## A table of crystals that contain germanium and their band gap, longitudinal speed of sound and shear modulus

Below you will find 6 crystals that contain germanium, each with its band gap, longitudinal speed of sound and shear modulus. These numbers were calculated, not measured: the method is PBEsol, and the program is VASP 6.6.1.

```
crystal,structure,band gap (eV),longitudinal speed of sound (km/s),shear modulus (GPa)
Mg4GePb,P4/mmm,0.00,4.483,32
Si2Ge3Sn,Cm,0.00,5.324,47
Hf3Ge,Pm-3n,0.00,3.824,50
SiGe5,I-4m2,0.33,5.394,52
Si5Ge3,P-43m,0.38,6.754,58
Ti2NiPtGe2,P-4m2,0.34,5.539,75
```

Crystals with a higher longitudinal speed of sound mostly have a larger band gap as well.